Below are 13 films with (110) faces that contain germanium. The columns give their work function and density of states near the Fermi level. These values come from LDA calculations in SIESTA. The structures used here come from a relaxation with PBEsol.

```
crystal          crystal structure    film  work function (eV)  DOS within 0.2 eV of the Fermi level (states/eV per atom)
ScGe(110)                     Cmcm  11.1 Å                 2.3                                                       0.56
Li2ZnGe(110)                 F-43m  10.8 Å                 3.2                                                       0.14
Li2AgGe(110)               Heusler   6.6 Å                 3.8                                                       0.38
HfTiSi2Ge2(110)               F222   8.6 Å                 4.1                                                       0.62
ScVGe4(110)                   F222   6.5 Å                 4.2                                                       0.59
TiWSi2Ge2(110)                F222   6.2 Å                 4.5                                                       0.58
WSiGe(110)                    I4mm  11.5 Å                 4.5                                                       0.60
NiGe(110)                     Pnma   8.7 Å                 4.6                                                       0.42
PtIrSiGe(110)               Pmc2_1   9.3 Å                 4.8                                                       0.45
Ni2SiGe(110)                  Pmm2   6.8 Å                 4.8                                                       0.37
NbWGe4(110)                   C2/m   6.2 Å                 4.8                                                       0.63
FeCo2Ge(110)               Heusler   8.0 Å                 4.9                                                       0.68
NiPtSiGe(110)                 P4mm   9.4 Å                 4.9                                                       0.25
```

The density of states near the Fermi level does not follow the work function in any clear way here.